**Computed surface energy and mean nearest-neighbour distance of films with (0001) faces**

This entry collects surface energy and mean nearest-neighbour distance of 16 films with (0001) faces, each obtained with MACE-MPA-0+D3(BJ) in MACE.

```
crystal,crystal structure,film,surface energy (J/m²),mean nearest-neighbour distance (Å)
Y2O3(0001),P-3m1,17.3 Å,1.1,2.2815
La2O3(0001),P-3m1,6.0 Å,0.9,2.4190
Na3Sb(0001),P6_3/mmc,14.2 Å,0.4,3.0663
ScInO3(0001),R-3,14.4 Å,1.7,2.0774
AlGaO3(0001),R-3,17.9 Å,1.4,1.8726
Ge3N4(0001),P6_3/m,7.8 Å,2.1,1.8037
LiNbO3(0001),R-3,9.5 Å,0.7,1.9333
Al2O3(0001),R-3c,6.5 Å,1.9,1.7829
SiO2(0001),P3_221,9.1 Å,2.4,1.5968
In2O3(0001),R-3c,7.4 Å,1.4,2.0859
Si3N4(0001),P6_3/m,5.9 Å,3.0,1.6674
Gd2O3(0001),P-3m1,5.8 Å,1.1,2.3132
NaMo3Se3(0001),P6_3/m,11.2 Å,1.3,2.6635
GeO2(0001),P3_221,5.7 Å,1.7,1.7104
GeS2(0001),P3_221,9.2 Å,0.6,2.1691
YbMg2Sb2(0001),P-3m1,14.8 Å,0.8,2.8624
```

The surface energy ranges from 0.4 J/m² for Na3Sb(0001) to 3.0 J/m² for Si3N4(0001). The surface energy tends to run against the mean nearest-neighbour distance: a larger mean nearest-neighbour distance usually comes with a lower surface energy. NaMo3Se3(0001) and LiNbO3(0001) go against this tendency: NaMo3Se3(0001) has the larger mean nearest-neighbour distance (2.6635 Å against 1.9333 Å), yet its surface energy is higher (1.3 J/m² against 0.7 J/m²). The comparison of La2O3(0001) with GeS2(0001) gives one more exception. Although La2O3(0001) has the larger mean nearest-neighbour distance of the two, 2.4190 Å against 2.1691 Å, its surface energy of 0.9 J/m² is higher than the 0.6 J/m² found for GeS2(0001).